**Mean nearest-neighbour distance and net spin moment per atom across single layers**

This screening covered 12 single layers. Their mean nearest-neighbour distance and net spin moment per atom were computed with PW91 in SIESTA 5.4.2 and are collected in the table.

| crystal | mean nearest-neighbour distance (Å) | net moment per atom (μB) |
|---|---|---|
| MnBi2Te2S2 | 2.854 | 0.714 |
| NiBi2Te2S2 | 2.796 | 0.285 |
| CrMoGe2Te6 | 2.652 | 0.600 |
| MnCdCl4 | 2.586 | 0.833 |
| VSnSe4 | 2.585 | 0.154 |
| HfVSe2S2 | 2.498 | 0.185 |
| Cr2Br5Cl | 2.470 | 0.750 |
| CrBr2Cl | 2.448 | 0.750 |
| ZrVS4 | 2.436 | 0.169 |
| ZrHfV2S8 | 2.431 | 0.169 |
| HfVS4 | 2.427 | 0.169 |
| Cr2BrCl5 | 2.383 | 0.750 |

At the two ends of the net spin moment per atom range stand MnCdCl4, at the top with 0.833 μB, and VSnSe4, at the bottom with 0.154 μB. The net spin moment per atom and the mean nearest-neighbour distance appear to vary independently here. If we split the table into crystals that contain vanadium and those that do not, the 5 in the first group have a mean net spin moment per atom of 0.169 μB and the rest a mean of 0.669 μB.